Listed here are 9 crystals with the fluorite structure together with their density, lattice parameter a and formation energy, each obtained from an r2SCAN+rVV10 calculation in the unnamed plane-wave code.

```
crystal,density (g/cm³),a (Å),formation energy (eV/atom)
CaF2,3.26,5.417,-4.29
ZrO2,6.25,5.079,-3.76
CaCl2,2.49,6.663,-2.77
CaH2,1.78,5.398,-0.66
NiSi2,4.91,5.374,-0.37
CuSn2,7.65,6.396,0.07
NiCu2,7.91,5.384,0.52
NiW2,15.11,5.722,0.87
CO2,3.32,4.449,2.41
```

Among these crystals, CaCl2 has the largest lattice parameter a, at 6.663 Å, and CO2 the smallest, at 4.449 Å. No clear connection between the formation energy and the lattice parameter a can be seen among these crystals.